# Table of transverse speed of sound, density and Young's modulus for crystals that contain palladium

Below are the transverse speed of sound, density and Young's modulus of 17 crystals that contain palladium. All values were calculated with PET-MAD-S 1.6 using UPET. Whether every crystal listed here can actually be made is not settled by these calculations. Some are known only on paper.

| crystal | structure | transverse speed of sound (km/s) | density (g/cm³) | Young's modulus (GPa) |
|---|---|---|---|---|
| CaPdBN | P4/nmm | 3.5 | 5.297 | 164 |
| AlPd | CsCl type | 2.7 | 7.797 | 147 |
| PdPtSi2 | P2_1/m | 2.6 | 9.926 | 181 |
| VPdPt | Pmmn | 2.5 | 13.673 | 231 |
| HfPdSn | half-Heusler | 2.4 | 10.634 | 158 |
| Ti2PdPtSi4 | Pm | 2.4 | 7.107 | 111 |
| Zr4PdPt3Ge4 | P-43m | 2.3 | 9.522 | 135 |
| LuPdGe | P6_3mc | 2.1 | 10.551 | 117 |
| K2PdF4 | P4/mmm | 2.0 | 3.418 | 34 |
| Pd4Sb4TeSe3 | R3 | 1.9 | 7.883 | 80 |
| SrPd2 | cubic Laves | 1.9 | 8.229 | 79 |
| InPd5 | R32 | 1.9 | 11.435 | 110 |
| HfZnCdPd | Pmmm | 1.8 | 10.949 | 100 |
| Pd4Bi4TeSe3 | R3 | 1.7 | 9.514 | 73 |
| CuAgPdSn | Pmn2_1 | 1.5 | 10.155 | 67 |
| Cs2Pd2PtS4 | Fmmm | 1.4 | 5.439 | 27 |
| PdPb4 | Ccce | 1.0 | 11.094 | 32 |

Of all entries, VPdPt has the highest Young's modulus, at 231 GPa, and Cs2Pd2PtS4 the lowest, at 27 GPa. The table shows a tendency for a higher Young's modulus to go along with a higher transverse speed of sound. HfZnCdPd and K2PdF4 go against this tendency. The Young's modulus of HfZnCdPd is higher (100 GPa against 34 GPa), but its transverse speed of sound is lower (1.8 km/s against 2.0 km/s).